Calculated mean nearest-neighbour distance and surface energy of 11 films with (11-20) faces are collected in the table. All values were obtained with MACE-MPA-0 in MACE.

| crystal | crystal structure | film | mean nearest-neighbour distance (Å) | surface energy (J/m²) |
|---|---|---|---|---|
| Na2LiSbO4(11-20) | P-6m2 | 9.0 Å | 2.0068 | 0.311 |
| GaIn2SbAs2(11-20) | P3m1 | 8.8 Å | 2.6059 | 0.358 |
| CdSiN2(11-20) | R3m | 7.9 Å | 1.8392 | 0.404 |
| Al2SbP(11-20) | R3m | 8.2 Å | 2.4217 | 0.511 |
| BeGeAsP(11-20) | R3m | 3.8 Å | 2.2314 | 0.625 |
| CaIn2(11-20) | P6_3/mmc | 4.9 Å | 3.1061 | 0.660 |
| HgSnN2(11-20) | R3m | 5.4 Å | 2.0760 | 0.675 |
| MgZnO2(11-20) | P-6m2 | 3.5 Å | 1.9560 | 0.985 |
| AlInO3(11-20) | R3c | 10.4 Å | 1.9229 | 1.236 |
| MoN(11-20) | WC type | 5.7 Å | 2.0605 | 1.952 |
| HfTiN2(11-20) | P-6m2 | 7.6 Å | 2.0830 | 2.328 |

Of the crystals in the table, HfTiN2(11-20) has the highest surface energy (2.328 J/m²) and Na2LiSbO4(11-20) the lowest surface energy (0.311 J/m²). In this table, the surface energy and the mean nearest-neighbour distance vary largely independently of each other. The 3 crystals that contain antimony have a mean surface energy of 0.393 J/m², compared with 1.108 J/m² for the others.